**Films with (110) faces that contain oxygen: band gap and surface energy**

The following table collects band gap and surface energy for 13 films with (110) faces that contain oxygen. These are calculated values, obtained with PBEsol using VASP 6.6.1.

```
crystal        crystal structure    film  band gap (eV)  surface energy (J/m²)
Zr2CO(110)                P4/mmm   9.2 Å            0.0                    1.5
TiRuO4(110)               I4_1md   9.3 Å            0.0                    1.3
FeCoO2(110)               P4/mmm   4.2 Å            0.0                    0.6
CdO(110)             zinc blende  10.7 Å            0.4                    0.8
GaAgO2(110)                I-42d   7.2 Å            0.7                    1.0
SnO2(110)                   Pbcn  11.0 Å            1.1                    1.3
Mg2CdO3(110)              I4/mmm   6.7 Å            1.4                    0.7
GeSnO4(110)               I4_1md   6.9 Å            1.8                    1.1
Sr2InPO6(110)              Fm-3m   5.4 Å            2.0                    0.9
Ta2O5(110)                  Cmmm  11.1 Å            2.3                    0.7
TiO2(110)                   Pbcn  10.5 Å            2.6                    1.0
ZnBe3O4(110)                Amm2   5.1 Å            3.0                    1.3
ZrHfO4(110)               I4_1/a   7.1 Å            3.5                    1.1
```

If we compare the surface energy with the band gap, no clear pattern appears in this set of crystals.